Electron affinity and band gap for films that contain sodium

9 films that contain sodium, each with its electron affinity and band gap. The numbers come from my HSE06 calculations in VASP 6.6.1. Before computing the values, I relaxed the structures with PBE.

\begin{tabular}{lrrrr}
\hline
crystal & crystal structure & film & electron affinity (eV) & band gap (eV) \\
\hline
NaBr(110) & rock salt & 10.6 Å & 2.082 & 4.72 \\
NaAgBrCl(11-20) & R3m & 8.3 Å & 2.901 & 3.77 \\
NaCuCl2(11-20) & P3m1 & 8.1 Å & 2.147 & 3.75 \\
Na2S(010) & Pnma & 10.8 Å & 2.044 & 2.72 \\
NaBiS2(11-20) & R-3m & 8.1 Å & 2.757 & 2.59 \\
Na2BiSbO4(100) & C2 & 14.7 Å & 3.871 & 2.38 \\
NaS(10-10) & P-62m & 11.1 Å & 2.979 & 1.45 \\
NaCrSe2(11-20) & – & 8 Å, Na at the surface & 3.999 & 1.09 \\
NaCr2AgSe4(11-20) & – & 8 Å, Ag at the surface & 4.810 & 0.89 \\
\hline
\end{tabular}

Where the band gap is larger, the electron affinity is mostly smaller. One exception: NaAgBrCl(11-20) has a larger band gap than Na2S(010), 3.77 eV against 2.72 eV, but its electron affinity is larger, 2.901 eV against 2.044 eV. NaBr(110) has the largest band gap in the table, 4.72 eV. NaCr2AgSe4(11-20) has the smallest, 0.89 eV.